## Notes on crystals that contain iridium: mean nearest-neighbour distance and density

Below you find the mean nearest-neighbour distance and density for 7 crystals that contain iridium. The numbers are calculated values. We used PW91 in VASP. No calculation is behind the mean atomic mass. You can read it off the formula.

```
crystal            mean atomic mass (u)  mean nearest-neighbour distance (Å)  density (g/cm³)
Mn3Ir (P6_3/mmc)                   89.3                                 2.45           12.671
Mn6AuIr (P-6m2)                    89.9                                 2.43           12.374
PtIr5W6 (Pmm2)                    188.3                                 2.74           20.392
IrRuGe (P6_3/mmc)                 122.0                                 2.56           13.920
PtIr (P4/mmm)                     193.7                                 2.78           21.157
Nb3Ir (Pm-3n)                     117.7                                 2.67           11.203
ZrIr3 (P6_3/mmc)                  167.0                                 2.78           17.368
```

Crystals with a larger mean nearest-neighbour distance tend to have a higher mean atomic mass as well. Compare Mn3Ir with Mn6AuIr. The mean nearest-neighbour distance is 2.45 Å for Mn3Ir and 2.43 Å for Mn6AuIr. By the tendency, you would expect the opposite of what we find: the mean atomic mass of Mn3Ir is lower, 89.3 u against 89.9 u.